### Computed change in volume per atom, substitution energy and distance to the site's neighbours, gold-doped crystals that contain cadmium

For 11 gold-doped crystals that contain cadmium, the table shows change in volume per atom, substitution energy and distance to the site's neighbours. These are results of PBE calculations run in VASP 6.6.1.

```
crystal     crystal structure                                                               defect  change in volume (%)  substitution energy (eV)  mean distance to neighbours (Å)
CaCdF4                   R-3m                                           Au-doped, cell of 24 atoms                   2.0                      10.0                           2.4560
ZnCd2SeS2                P3m1                                           Au-doped, cell of 24 atoms                   0.6                       2.2                           2.5583
Mg2Cd4SeS5               P3m1                                           Au-doped, cell of 36 atoms                   0.1                       3.6                           2.5741
CdZnS2                  P-4m2  Au-doped, −1.5% biaxial strain in the (001) plane, cell of 32 atoms                  -0.4                       2.2                           2.4905
ZrCd2             cubic Laves                                           Au-doped, cell of 24 atoms                  -0.7                      -0.5                           2.8186
Zn2CdS3                 I-4m2                                           Au-doped, cell of 30 atoms                  -0.9                       2.2                           2.4887
VInCd2As4                 I-4                                           Au-doped, cell of 32 atoms                  -0.9                       0.8                           2.5796
MgZnCd2Te4                I-4                                           Au-doped, cell of 32 atoms                  -1.0                       1.5                           2.7792
ZnCdSe2                   R3m                                           Au-doped, cell of 28 atoms                  -1.0                       1.9                           2.5909
Li4In2CdPd                R3m                                           Au-doped, cell of 32 atoms                  -1.3                      -0.8                           3.0175
HgCdTe2                   R3m                                           Au-doped, cell of 28 atoms                  -1.4                       0.6                           2.7473
```

As a rule, though with exceptions, a crystal with a larger change in volume per atom here also has a higher substitution energy. Not every pair follows the tendency. Au-doped ZrCd2 has a larger change in volume per atom than Au-doped ZnCdSe2 (-0.7 % and -1.0 %), but its substitution energy is lower (-0.5 eV and 1.9 eV). The change in volume per atom ranges from -1.4 % for Au-doped HgCdTe2 to 2.0 % for Au-doped CaCdF4. Defect energies here are for neutral defects, with atoms exchanged with the pure elements.